Table of gap between filled and empty levels and maximum shift of a host atom for point defects in crystals that contain lead

The table below lists the gap between filled and empty levels and maximum shift of a host atom of 9 point defects in crystals that contain lead, all of which I calculated with PBE in VASP 6.6.1.

\begin{tabular}{lrrrr}
\hline
crystal & crystal structure & defect & gap between filled and empty levels (eV) & max. shift of a host atom (Å) \\
\hline
Pb2TeS & R-3m & S-on-Te antisite, cell of 28 atoms & 0.746 & 0.24 \\
Pb3Te2Se & P-3m1 & Pb vacancy (next to 3 Se and 3 Te), cell of 23 atoms & 0.000 & 0.21 \\
Pb5TeS4 & R-3m & S-on-Pb antisite (site 2 of 3), cell of 30 atoms & 0.613 & 0.54 \\
Sn2Pb3SeS4 & Cm & Pb vacancy (site 2 of 3), cell of 29 atoms & 0.000 & 0.29 \\
BaAl4PbTe8 & P422 & Te vacancy, cell of 27 atoms & 1.273 & 0.41 \\
HfTiPb2O6 & P4mm & O vacancy (next to 1 Hf and 1 Ti), cell of 29 atoms & 0.848 & 0.25 \\
MgPb3Se4 & R-3m & Pb interstitial, cell of 33 atoms & 0.104 & 0.62 \\
ScTaPb2O6 & Amm2 & Ta-on-Pb antisite, cell of 30 atoms & 0.000 & 0.77 \\
MgPbTeSe & R3m & Se-on-Pb antisite, cell of 28 atoms & 0.582 & 0.23 \\
\hline
\end{tabular}

The maximum shift of a host atom does not follow the gap between filled and empty levels in any clear way here. Of the crystals listed, the Ta-on-Pb antisite in ScTaPb2O6 has the largest maximum shift of a host atom, 0.77 Å, and the Pb vacancy in Pb3Te2Se the smallest, 0.21 Å.